VASP 6.6.1 was used to calculate the defect formation energy, maximum gap near the Fermi level, outward shift of the neighbours and maximum shift of a host atom of 12 selenium vacancies with PBE, and the results were entered in the table.

| crystal | crystal structure | defect | defect formation energy (eV) | max. gap near the Fermi level (eV) | mean outward shift of neighbours (Å) | max. shift of a host atom (Å) |
|---|---|---|---|---|---|---|
| Zn5Se2S3 | Cm | Se vacancy (site 2 of 2), cell of 29 atoms | 3.24 | 1.48 | −0.2 | 0.7 |
| Cd2SeS | R3m | Se vacancy, cell of 27 atoms | 2.41 | 1.31 | −0.3 | 0.6 |
| TaCu3Se4 | P-43m | Se vacancy, cell of 31 atoms | 3.65 | 1.31 | −0.2 | 0.3 |
| MgCd4Se5 | R3m | Se vacancy (site 3 of 5), cell of 29 atoms | 2.68 | 1.03 | −0.3 | 0.7 |
| YHSe | P-6m2 | Se vacancy, cell of 23 atoms | 4.00 | 0.78 | 0.0 | 0.1 |
| Zn4TeSeS2 | R3m | Se vacancy, cell of 31 atoms | 3.31 | 0.52 | −0.1 | 1.1 |
| Bi2Sb2Te3Se3 | – | Se vacancy (next to 3 Bi and 3 Sb), sheet, cell of 19 atoms | 1.81 | 0.52 | 0.0 | 0.6 |
| ZnHgTeSe | Pmm2 | Se vacancy, +0.5% biaxial strain in the (100) plane, cell of 31 atoms | 1.83 | 0.48 | 0.0 | 0.8 |
| BiSb3Te3Se3 | – | Se vacancy (next to 1 Bi and 5 Sb), sheet, cell of 19 atoms | 1.73 | 0.39 | −0.1 | 0.3 |
| Sn2SeS3 | Imm2 | Se vacancy, cell of 23 atoms | 1.13 | 0.38 | 0.1 | 0.4 |
| ZnCd4TeSe4 | R3m | Se vacancy (site 4 of 4), cell of 29 atoms | 2.78 | 0.36 | −0.2 | 0.7 |
| InBiSe3 | – | Se vacancy (next to 1 Bi and 2 In), sheet, cell of 19 atoms | 1.84 | 0.31 | 0.2 | 0.3 |

Crystals with a larger maximum gap near the Fermi level tended to have a smaller outward shift of the neighbours. The tendency did not hold for the Se vacancy in YHSe and the Se vacancy in ZnCd4TeSe4. With a larger maximum gap near the Fermi level (0.78 eV against 0.36 eV), the Se vacancy in YHSe nevertheless had the larger outward shift of the neighbours of the two (0.0 Å against −0.2 Å). Defect energies were calculated for neutral defects, with atoms exchanged with the pure elements.